For each of 13 films that contain niobium, the table gives the mean nearest-neighbour distance and surface energy as calculated with PET-MAD-S 1.6 in UPET.

| crystal | crystal structure | film | mean nearest-neighbour distance (Å) | surface energy (J/m²) |
|---|---|---|---|---|
| HfTa2NbO8(010) | Imm2 | 3.5 Å | 1.936 | 1.44 |
| ScNbC2(11-20) | R-3m | 6.4 Å | 2.095 | 2.94 |
| Ti2Ta2Nb2C3(001) | C2/m | 7.2 Å | 2.117 | 2.49 |
| TaNb2C3(10-10) | P-3m1 | 11.0 Å | 2.121 | 3.48 |
| TaNbN(100) | P4/nmm | 7.9 Å | 2.133 | 2.86 |
| Nb2CS(010) | Imm2 | 9.5 Å | 2.272 | 2.36 |
| TaNbP2(010) | Pc | 4.7 Å | 2.487 | 2.14 |
| TaNbAsP(100) | Imm2 | 10.1 Å | 2.497 | 2.50 |
| Nb2AsP(010) | Pc | 9.6 Å | 2.512 | 1.93 |
| NbMo3(0001) | R-3m | 5.5 Å | 2.554 | 3.04 |
| Nb2GeSe(100) | Imm2 | 6.9 Å | 2.562 | 1.96 |
| NbMo5(100) | P2/m | 11.0 Å | 2.602 | 3.19 |
| Nb8Au(100) | I4/mmm | 4.8 Å | 2.709 | 2.90 |

The highest surface energy in the table belongs to TaNb2C3(10-10), at 3.48 J/m², and the lowest to HfTa2NbO8(010), at 1.44 J/m². In this table the surface energy and the mean nearest-neighbour distance show no clear relation. Compare ScNbC2(11-20) and Nb8Au(100): the surface energy differs little (2.94 J/m² against 2.90 J/m²), while the mean nearest-neighbour distance differs markedly (2.095 Å against 2.709 Å).